Calculated density and mean nearest-neighbour distance of crystals that contain cobalt

For this part of the work we calculated the density and mean nearest-neighbour distance of 12 crystals that contain cobalt, using MACE-MPA-0 as implemented in MACE 0.3.16, and the results are collected in the table below.

```
crystal              density (g/cm³)  mean nearest-neighbour distance (Å)
FeCo9 (P-6m2)                  8.821                                 2.48
FeCoNi9Pt (P4mm)              10.107                                 2.50
In2Co (Fddd)                   8.666                                 2.68
FeCoNi2 (Heusler)              8.447                                 2.46
VCoNiSi3 (R3m)                 5.194                                 2.34
Co5Ru2Si2Ge2 (P3m1)            8.213                                 2.33
Mg2Zn2CoO5 (Imm2)              5.288                                 2.14
Co6NiPtSi8 (R3)                7.667                                 2.32
Fe3Co2Ni2 (Cm)                 8.316                                 2.43
Co4N (Pm-3m)                   8.233                                 2.00
Co2Cu (I4/mcm)                 8.355                                 2.25
Ti2Co7Mo4 (R3m)                8.945                                 2.47
```

There is a general tendency for the density to be higher where the mean nearest-neighbour distance is larger, even if not every crystal follows it. This tendency does not hold everywhere. VCoNiSi3 has a larger mean nearest-neighbour distance than Co4N (2.34 Å against 2.00 Å), yet its density of 5.194 g/cm³ is lower than the 8.233 g/cm³ of Co4N. In2Co and Ti2Co7Mo4 form a further exception: In2Co has the larger mean nearest-neighbour distance of the two (2.68 Å against 2.47 Å), yet its density of 8.666 g/cm³ is lower than the 8.945 g/cm³ of Ti2Co7Mo4. Although the mean nearest-neighbour distance of VCoNiSi3 (2.34 Å) is very close to that of Co6NiPtSi8 (2.32 Å), the two differ clearly in density, with 5.194 g/cm³ against 7.667 g/cm³. The mean nearest-neighbour distance ranges from 2.00 Å for Co4N up to 2.68 Å for In2Co.